**Table of elastic constant C33, elastic constant C11, bulk modulus and elastic constant C44 for crystals of three elements**

For each of 12 crystals of three elements, the table records the elastic constant C33, elastic constant C11, bulk modulus and elastic constant C44 as calculated with r2SCAN in the unnamed plane-wave code.

```
crystal,structure,C33 (GPa),C11 (GPa),bulk modulus (GPa),C44 (GPa)
MgCdTe2,P-4m2,48.89,61,38.75,19.2
MgHgTe2,R3m,61.47,62,38.57,11.6
NaBiSe2,R-3m,53.45,81,38.35,23.2
ThInTe,P4/nmm,91.09,111,70.74,38.1
MgCdO2,P3m1,197.99,144,110.80,26.0
MgSb2O6,P4_2/mnm,410.82,255,187.32,107.4
NbAl2Ir,P4/mmm,262.70,298,192.37,114.9
YGaO3,R32,227.03,304,179.56,63.1
Hf2PC,P-3m1,343.37,331,182.50,64.7
TiSi2C3,I-4m2,343.60,424,202.69,83.1
HfTiC2,P4/mmm,520.85,498,247.14,182.5
WMoB,P3m1,538.23,504,284.21,170.5
```

A higher elastic constant C44 generally goes with a higher bulk modulus in this table, with some exceptions. Compared with MgCdTe2, NaBiSe2 has the higher elastic constant C44 (23.2 GPa against 19.2 GPa) and yet the lower bulk modulus (38.35 GPa against 38.75 GPa). Among the entries, 3 crystals contain tellurium. Their mean elastic constant C44 is 23.0 GPa, while that of the others is 92.8 GPa. At one end of the range stands HfTiC2, with an elastic constant C44 of 182.5 GPa. At the other stands MgHgTe2, with 11.6 GPa.